All values in the table were calculated with GFN1-xTB using tblite. They cover the band gap, effective hole mass and effective electron mass of 6 crystals of three elements. Before these calculations, all structures were relaxed with r2SCAN.

| crystal | structure | band gap (eV) | hole mass (mₑ) | electron mass (mₑ) |
|---|---|---|---|---|
| Si7SnC8 | P3m1 | 1.9 | 1.7 | 0.817 |
| Si7PbC8 | P3m1 | 1.5 | 1.6 | 0.575 |
| Si6SnC7 | R3m | 2.0 | 1.6 | 0.767 |
| ZrSi7C8 | P3m1 | 0.9 | 1.5 | 1.700 |
| Si7GeC8 | R3m | 2.1 | 1.0 | 0.576 |
| Si7GeC8 | P3m1 | 2.4 | 1.0 | 0.539 |

The effective electron mass ranges from 0.539 mₑ for Si7GeC8 (P3m1) to 1.700 mₑ for ZrSi7C8. Where the effective electron mass is larger, the band gap is usually smaller. The trend does not hold for Si6SnC7 compared with Si7PbC8. With an effective electron mass of 0.767 mₑ against 0.575 mₑ, Si6SnC7 still has the larger band gap, 2.0 eV against 1.5 eV. Within one group, the effective electron mass follows no monotonic course along the series Si7GeC8 (P3m1) 0.539 mₑ, Si7SnC8 0.817 mₑ, Si7PbC8 0.575 mₑ.